Below are 14 point defects in crystals that contain cobalt. Their density of states near the Fermi level, change in volume per atom and substitution energy were calculated with PBEsol. The program was VASP.

```
crystal    crystal structure                      defect  DOS within 0.4 eV of the Fermi level (states/eV per atom)  change in volume (%)  substitution energy (eV)
TiNbCo6               P4/mmm  Ta-doped, cell of 32 atoms                                                       1.27                 0.048                    -0.229
Al2CoPt               P4/mmm  Cu-doped, cell of 32 atoms                                                       0.44                 0.558                     0.815
CoNi3Si8                Cmmm  Au-doped, cell of 24 atoms                                                       0.26                 4.689                     2.569
Fe9Co7                 Pm-3m  Mn-doped, cell of 32 atoms                                                       0.76                 0.176                     0.473
Al2CoNi3                P4mm  Zn-doped, cell of 24 atoms                                                       0.98                 0.316                     1.037
CoNiSi4               P4/mmm  Fe-doped, cell of 24 atoms                                                       0.23                 0.202                     0.352
YCo2Ge2               I4/mmm  Pd-doped, cell of 25 atoms                                                       0.74                 1.610                    -0.126
HfCo2            cubic Laves  Mo-doped, cell of 24 atoms                                                       1.25                 2.450                     0.638
CaAl9CoAu              P-6m2  Si-doped, cell of 24 atoms                                                       0.39                -0.747                     0.537
CoSi2               fluorite  Sb-doped, cell of 24 atoms                                                       0.32                 3.263                     1.698
Al7Co                    P-1  Ni-doped, cell of 32 atoms                                                       0.44                 0.292                    -0.178
Co3NiSi8               Pm-3m  As-doped, cell of 24 atoms                                                       0.25                 1.069                     0.878
CoCuBC                  Amm2  Au-doped, cell of 32 atoms                                                       0.45                 6.006                     1.795
AlCo                    R-3m  Fe-doped, cell of 32 atoms                                                       0.92                 0.390                     0.275
```

Au-doped CoCuBC has the largest change in volume per atom, with 6.006 %. Si-doped CaAl9CoAu has the smallest, with -0.747 %. As a rule, a larger change in volume per atom goes with a higher substitution energy in this table. An exception is Pd-doped YCo2Ge2. Its change in volume per atom of 1.610 % is larger than the 0.316 % of Zn-doped Al2CoNi3. Its substitution energy of -0.126 eV is lower than the 1.037 eV of Zn-doped Al2CoNi3. The mean change in volume per atom is 0.162 % for the 5 crystals that contain aluminium. It is 2.168 % for the others. Defects are treated as neutral. The reference for exchanged atoms is the pure elements.